Below are 11 point defects in crystals that contain germanium with their maximum atomic spin moment and gap between filled and empty levels, each calculated with r2SCAN using VASP 6.6.1.

| crystal | crystal structure | defect | max. spin moment of an atom (μB) | gap between filled and empty levels (eV) |
|---|---|---|---|---|
| Mg2SiGeO6 | R3 | In-doped, cell of 40 atoms | 0.1 | 0.000 |
| Zr3Ge3N8 | C2 | Al-doped, cell of 28 atoms | 0.1 | 0.000 |
| CdGeP2 | I-42d | 6.25% Si | 0.2 | 0.124 |
| TlGeI3 | Cmcm | Ge-on-I antisite (site 2 of 2), cell of 30 atoms | 0.2 | 0.477 |
| SiGe3O8 | C2 | Sb-doped, cell of 24 atoms | 0.2 | 0.952 |
| Ge2SiN4 | Cc | N vacancy (site 2 of 4), cell of 27 atoms | 0.3 | 0.411 |
| CaGe2O5 | P-1 | In-doped, cell of 32 atoms | 0.3 | 0.000 |
| GeSnO4 | Pc | Al-doped, cell of 24 atoms | 0.4 | 0.558 |
| Mg14Ge5O24 | Pbam | Mg vacancy (site 6 of 6), cell of 85 atoms | 0.5 | 0.163 |
| GeSn3O8 | Pmmm | Sn vacancy (site 1 of 3), cell of 23 atoms | 0.6 | 0.000 |
| MgGeO3 | R-3 | Cu-doped, cell of 40 atoms | 0.7 | 0.000 |

Averaged over the 3 crystals that contain silicon, the gap between filled and empty levels is 0.454 eV. For the rest of the table it is 0.165 eV. Across the table, the maximum atomic spin moment does not follow the gap between filled and empty levels in any obvious way.